For this table we took 17 crystals of three elements and ran r2SCAN calculations in VASP to get their net spin moments per atom. Before any of this, the crystal structures had been relaxed with LDA. The mean atomic mass was simply worked out from each formula and was not part of the calculated results.

<table>
<tr><th>crystal</th><th>structure</th><th>mean atomic mass (u)</th><th>net moment per atom (μB)</th></tr>
<tr><td>Mn2P2O7</td><td>P2_1/c</td><td>26</td><td>0.91</td></tr>
<tr><td>VMnO4</td><td>Cmcm</td><td>28</td><td>0.67</td></tr>
<tr><td>LiFeS2</td><td>P-3m1</td><td>32</td><td>0.25</td></tr>
<tr><td>CdNiF4</td><td>P4/mmm</td><td>41</td><td>0.00</td></tr>
<tr><td>CdCoF4</td><td>P4/mmm</td><td>41</td><td>0.00</td></tr>
<tr><td>PrClO</td><td>P4/nmm</td><td>64</td><td>0.67</td></tr>
<tr><td>LaCo3B</td><td>Pm-3m</td><td>65</td><td>0.18</td></tr>
<tr><td>MnCd4S5</td><td>R3m</td><td>66</td><td>0.50</td></tr>
<tr><td>CrCuSe2</td><td>R3m</td><td>68</td><td>0.75</td></tr>
<tr><td>AlCo6W</td><td>P4/mmm</td><td>71</td><td>0.60</td></tr>
<tr><td>Fe3Ni4Pt</td><td>I4/mmm</td><td>75</td><td>1.49</td></tr>
<tr><td>Fe3Co4Pt</td><td>I4/mmm</td><td>75</td><td>1.99</td></tr>
<tr><td>Fe3ReGe8</td><td>C222</td><td>78</td><td>0.40</td></tr>
<tr><td>CoWAs</td><td>P4/nmm</td><td>106</td><td>0.02</td></tr>
<tr><td>MnHg2Te3</td><td>Cm</td><td>140</td><td>0.00</td></tr>
<tr><td>FePd3Pt4</td><td>P-4m2</td><td>144</td><td>0.73</td></tr>
<tr><td>CoAu6Si</td><td>P4/mmm</td><td>159</td><td>0.00</td></tr>
</table>

The 3 crystals that contain platinum had a mean net spin moment per atom of 1.40 μB, compared with 0.35 μB for the others. We looked for a link between mean atomic mass and net spin moment per atom and, for these crystals, did not find a clear one.